Calculated with PBE+D4 in VASP, the minimum direct gap and electron affinity of 7 films with (010) faces are collected in the table below. The crystal structures had been relaxed with PBE before these calculations.

<table>
<tr><th>crystal</th><th>crystal structure</th><th>film</th><th>minimum direct gap (eV)</th><th>electron affinity (eV)</th></tr>
<tr><td>Ag2O3(010)</td><td>Fdd2</td><td>12.9 Å</td><td>0.322</td><td>6.4</td></tr>
<tr><td>Au2S3(010)</td><td>Fdd2</td><td>10.8 Å</td><td>0.332</td><td>4.9</td></tr>
<tr><td>AlGaIn2N4(010)</td><td>Cm</td><td>8.4 Å</td><td>0.792</td><td>4.5</td></tr>
<tr><td>Ga3As2P(010)</td><td>Imm2</td><td>18.0 Å</td><td>0.960</td><td>4.0</td></tr>
<tr><td>AlBN2(010)</td><td>–</td><td>10 Å, Al at the surface</td><td>2.199</td><td>3.1</td></tr>
<tr><td>Mg2ZnO3(010)</td><td>Immm</td><td>4.3 Å</td><td>2.242</td><td>2.8</td></tr>
<tr><td>LaBO3(010)</td><td>P2_1/m</td><td>5.1 Å</td><td>3.642</td><td>2.9</td></tr>
</table>

Crystals with a larger electron affinity mostly have a smaller minimum direct gap. The tendency does not hold for LaBO3(010) and Mg2ZnO3(010). Of the two, LaBO3(010) has the larger electron affinity (2.9 eV against 2.8 eV), while its minimum direct gap is larger: 3.642 eV against 2.242 eV. Of all entries, LaBO3(010) shows the largest minimum direct gap and Ag2O3(010) the smallest, with 3.642 eV and 0.322 eV respectively.